## Table of surface energy, mean nearest-neighbour distance and band gap for films that contain indium

The table lists 9 films that contain indium with their surface energy, mean nearest-neighbour distance and band gap. Every value comes from my PBEsol calculations in VASP.

| crystal | crystal structure | film | surface energy (J/m²) | mean nearest-neighbour distance (Å) | band gap (eV) |
|---|---|---|---|---|---|
| YInN2(110) | P4/mmm | 7.2 Å | 0.95 | 2.323 | 0.0 |
| InCuAg2(11-20) | P3m1 | 7.4 Å | 0.69 | 2.638 | 0.0 |
| GaIn2Te2Se(11-20) | P3m1 | 6.3 Å | 0.38 | 2.769 | 0.0 |
| YScIn2N4(11-20) | R-3m | 8.3 Å | 2.08 | 2.214 | 0.0 |
| LuIn3(111) | Cu3Au type | 7.8 Å | 0.85 | 3.142 | 0.0 |
| La2InNi2(100) | P4/mbm | 7.5 Å | 1.20 | 2.581 | 0.0 |
| BaIn2SiGe(100) | I4mm | 9.2 Å | 0.56 | 2.839 | 0.0 |
| Sc2Al2InN5(100) | C2/m | 8.8 Å | 2.82 | 2.009 | 0.3 |
| In2O3(001) | C2/m | 19.8 Å | 0.88 | 2.115 | 0.7 |

- As far as I can see, mean nearest-neighbour distance tends to drop as surface energy rises in this set.
- I'd point out LuIn3(111) and GaIn2Te2Se(11-20) as a counterexample. LuIn3(111) has a surface energy of 0.85 J/m² and GaIn2Te2Se(11-20) one of 0.38 J/m², while their mean nearest-neighbour distances are 3.142 Å and 2.769 Å, so the mean nearest-neighbour distance of LuIn3(111) is larger.
- The same happens with La2InNi2(100) and In2O3(001). The surface energy is 1.20 J/m² for La2InNi2(100) and 0.88 J/m² for In2O3(001), so the surface energy of La2InNi2(100) is higher, and still the mean nearest-neighbour distance of La2InNi2(100) (2.581 Å) is larger than that of In2O3(001) (2.115 Å).
- For the 3 crystals that contain nitrogen I get a mean surface energy of 1.95 J/m², against 0.76 J/m² for all the others.
- Sc2Al2InN5(100) comes out on top in surface energy at 2.82 J/m², while GaIn2Te2Se(11-20) sits at the bottom with 0.38 J/m².